## Table of mean nearest-neighbour distance and interlayer binding energy for sheets that contain sulfur

Each of the 7 sheets that contain sulfur in the table was calculated with rev-vdW-DF2 in VASP, and the rows give the resulting mean nearest-neighbour distance and interlayer binding energy.

| crystal | form | mean nearest-neighbour distance (Å) | binding energy of the two layers (J/m²) |
|---|---|---|---|
| SnBiSbS4 | parallel, S over S | 2.783 | 0.169 |
| GeSb2S4 | parallel, S over S | 2.656 | 0.200 |
| GaS | turned 180°, S over Ga | 2.348 | 0.254 |
| GaInS2 | turned 180°, S over a hollow | 2.450 | 0.255 |
| Bi2S3 | parallel, S over Bi | 2.789 | 0.264 |
| GeSb2Te3S | parallel, Te over Sb | 2.910 | 0.311 |
| NbS2 | turned 180°, S over Nb | 2.477 | 0.380 |

The interlayer binding energy and the mean nearest-neighbour distance show no clear relation in this table. The largest mean nearest-neighbour distance in this set belongs to GeSb2Te3S (2.910 Å) and the smallest to GaS (2.348 Å).